Computed electron affinity, energy above the bulk, ionisation energy and minimum direct gap of single layers

All values in the table below are results of calculations with PBE+D3(BJ) in SIESTA. They give the electron affinity, energy above the bulk, ionisation energy and minimum direct gap of 7 single layers.

```
crystal   electron affinity (eV)  energy above the bulk (J/m²)  ionisation energy (eV)  minimum direct gap (eV)
Hg6Si2O7                     2.8                           1.7                     4.9                      2.2
LiCuBr2                      2.6                           0.4                     5.4                      2.9
ZnBi2Se4                     4.7                           0.5                     5.6                      1.3
Ga2SeS                       3.5                           0.3                     5.9                      2.4
SnSe2                        5.2                           0.4                     6.0                      1.1
BiSbI6                       3.7                           0.3                     6.1                      2.4
SnO2                         6.0                           0.5                     8.4                      2.8
```

The electron affinity and the ionisation energy tend to rise together across the table. Of Hg6Si2O7 and LiCuBr2, it is Hg6Si2O7 that has the larger electron affinity (2.8 eV, against 2.6 eV for LiCuBr2). Its ionisation energy, however, is lower: 4.9 eV against 5.4 eV. The largest electron affinity in the table belongs to SnO2, with 6.0 eV, and the smallest to LiCuBr2, with 2.6 eV.